Computed volume per atom, shear modulus and density of crystals of two elements

This table holds calculated values, not measured ones: the volume per atom, shear modulus and density of 11 crystals of two elements, obtained with RPBE in VASP.

| crystal | structure | volume per atom (Å³) | shear modulus (GPa) | density (g/cm³) |
|---|---|---|---|---|
| ScN | rock salt | 11.79 | 145.75 | 4.152 |
| ZrN | rock salt | 12.32 | 142.22 | 7.090 |
| TiO2 | rutile | 10.94 | 105.77 | 4.041 |
| AlRu | CsCl type | 13.76 | 104.18 | 7.725 |
| RuSi | CsCl type | 12.82 | 103.76 | 8.367 |
| RuSb2 | Pnnm | 22.19 | 75.09 | 8.595 |
| RuGe | CsCl type | 14.26 | 67.12 | 10.111 |
| SiGe | zinc blende | 22.59 | 53.99 | 3.701 |
| AlP | zinc blende | 21.23 | 47.21 | 2.266 |
| ScBi | rock salt | 28.39 | 28.28 | 7.427 |
| PbTe | rock salt | 36.62 | 22.33 | 7.590 |

Of all the crystals here, ScN has the highest shear modulus (145.75 GPa), while PbTe has the lowest (22.33 GPa). On the whole, the shear modulus is lower where the volume per atom is larger, though not in every case. Compare ScN with TiO2. Although ScN has the larger volume per atom, 11.79 Å³ against 10.94 Å³, its shear modulus of 145.75 GPa is higher than that of TiO2, 105.77 GPa.

RPBE usually gives volumes slightly larger than measured, and so densities slightly too low.